For 15 films with (010) faces, the table gives the work function and density of states near the Fermi level as calculated with PBEsol. The calculations were run in SIESTA. The crystal structures were relaxed beforehand with a different method, LDA.

```
crystal,crystal structure,film,work function (eV),DOS within 0.2 eV of the Fermi level (states/eV per atom)
NiMo2B2(010),Immm,6.7 Å,5.0,0.46
PdPTe(010),Cm,9.1 Å,4.8,0.44
Li3AlCoNiO6(010),–,"8 Å, Ni at the surface",4.8,0.27
Fe3CoNiPd(010),Amm2,7.1 Å,4.5,1.02
TiMo(010),Cmmm,9.2 Å,4.3,1.02
ZrAs2(010),Pnma,3.6 Å,4.3,0.39
ZrTiSi4(010),Pmmn,7.2 Å,4.3,0.36
Ni2SiGe(010),Pmc2_1,11.2 Å,4.2,0.50
InSb(010),Pmmn,17.5 Å,4.2,0.45
NiAuSn8(010),C222,17.1 Å,4.0,0.43
TiNbO4(010),Cmmm,6.7 Å,4.0,0.63
HfTiGe2(010),Amm2,7.5 Å,3.7,0.72
TaVF(010),Cm,7.6 Å,3.4,0.63
LiMg2Sn(010),Cm,8.3 Å,3.3,0.21
CaHfPt2(010),Amm2,8.5 Å,3.1,0.62
```

The smallest work function belongs to CaHfPt2(010), at 3.1 eV. The largest belongs to NiMo2B2(010), at 5.0 eV. Knowing the density of states near the Fermi level of one of these crystals doesn't tell you much about its work function. Although TiNbO4(010) and CaHfPt2(010) are close in density of states near the Fermi level (0.63 states/eV per atom against 0.62 states/eV per atom), their work functions are well apart, at 4.0 eV and 3.1 eV.